# Table: density of states near the Fermi level, surface energy and mean nearest-neighbour distance of films with (001) faces that contain tungsten

This table covers 8 films with (001) faces that contain tungsten. It shows density of states near the Fermi level, surface energy and mean nearest-neighbour distance. These were computed with PBE, using the unnamed plane-wave code.

| crystal | crystal structure | film | DOS within 0.2 eV of the Fermi level (states/eV per atom) | surface energy (J/m²) | mean nearest-neighbour distance (Å) |
|---|---|---|---|---|---|
| WGe(001) | P2_13 | 5.0 Å | 0.553 | 1.4 | 2.5343 |
| WP(001) | Pnma | 9.4 Å | 0.576 | 2.1 | 2.4575 |
| CoWP(001) | Pnma | 10.1 Å | 0.638 | 2.4 | 2.2588 |
| TiW2(001) | C2/m | 9.0 Å | 0.992 | 2.8 | 2.6607 |
| WMo(001) | Imma | 18.0 Å | 0.640 | 3.0 | 2.7076 |
| W2Mo5(001) | C2/m | 5.2 Å | 1.227 | 3.2 | 2.5619 |
| TaW2(001) | Fmmm | 6.8 Å | 0.921 | 3.3 | 2.7658 |
| W(001) | bcc | 8.0 Å | 1.236 | 4.0 | 2.6822 |

Compare density of states near the Fermi level and surface energy. In most cases, the crystal with the higher density of states near the Fermi level also has the higher surface energy. TiW2(001) and WMo(001) are one exception. The density of states near the Fermi level of TiW2(001) is higher (0.992 states/eV per atom against 0.640 states/eV per atom). But its surface energy is lower (2.8 J/m² against 3.0 J/m²). The surface energy ranges from 1.4 J/m² for WGe(001) to 4.0 J/m² for W(001).